Calculated values of work function and density of states near the Fermi level for films with (110) faces

We calculated the work function and density of states near the Fermi level of 6 films with (110) faces with revPBE, using VASP 6.6.1, and collect the results in the table below. The crystal structures used in these calculations had been relaxed beforehand with PBE.

| crystal | crystal structure | film | work function (eV) | DOS within 0.2 eV of the Fermi level (states/eV per atom) |
|---|---|---|---|---|
| CoNiW2(110) | Pmmm | 8.7 Å | 4.9 | 1.080 |
| Fe2CoCu(110) | Pmmm | 8.3 Å | 4.6 | 1.014 |
| MnCoPd2(110) | Pmmm | 4.4 Å | 4.6 | 0.974 |
| WMo3(110) | P4/mmm | 9.0 Å | 4.5 | 0.912 |
| Ba2InBi(110) | Amm2 | 5.4 Å | 2.8 | 0.749 |
| Al2NiCu(110) | P4/mmm | 6.2 Å | 4.5 | 0.423 |

In general, the work function increases with the density of states near the Fermi level, so that a higher density of states near the Fermi level mostly goes along with a larger work function. This trend is not without exceptions. Ba2InBi(110) has a higher density of states near the Fermi level than Al2NiCu(110) (0.749 states/eV per atom against 0.423 states/eV per atom), yet its work function is smaller (2.8 eV against 4.5 eV).

Separating the 3 crystals that contain cobalt from the rest gives mean values of the work function of 4.7 eV and 3.9 eV, respectively. The largest work function in the table belongs to CoNiW2(110) (4.9 eV) and the smallest work function to Ba2InBi(110) (2.8 eV).